**Calculated values for crystals that contain cobalt: net spin moment per atom, volume per atom and formation energy**

For 9 crystals that contain cobalt, the net spin moment per atom, volume per atom and formation energy were computed with VASP 6.6.1 using PBE. The values are collected in the table below.

| crystal | net moment per atom (μB) | volume per atom (Å³) | formation energy (eV/atom) |
|---|---|---|---|
| Co2MoAs12 (C2/c) | 0.00 | 18.27 | -0.130 |
| Hf3Co3SiGe2 (P2_1/m) | 0.03 | 14.96 | -0.710 |
| Co2Pd3GeSb (Fd-3m) | 0.00 | 15.98 | -0.076 |
| Cr4Ga7Co4 (I4/mmm) | 0.08 | 14.02 | -0.026 |
| Cr6Ga16Co7 (Fm-3m) | 0.58 | 13.80 | -0.130 |
| InCo2Ge6 (P4/mbm) | 0.00 | 16.97 | 0.080 |
| Co3Au (Cu3Au type) | 1.31 | 12.69 | 0.160 |
| SrCo6Si6 (Ibam) | 0.00 | 13.00 | -0.486 |
| Lu2Co12P7 (P-6) | 0.23 | 11.79 | -0.821 |

Where the net spin moment per atom is larger, the volume per atom is usually smaller. The tendency is not without exceptions. Thus Hf3Co3SiGe2 has a larger net spin moment per atom than SrCo6Si6 (0.03 μB against 0.00 μB), yet its volume per atom is larger: 14.96 Å³ compared with 13.00 Å³.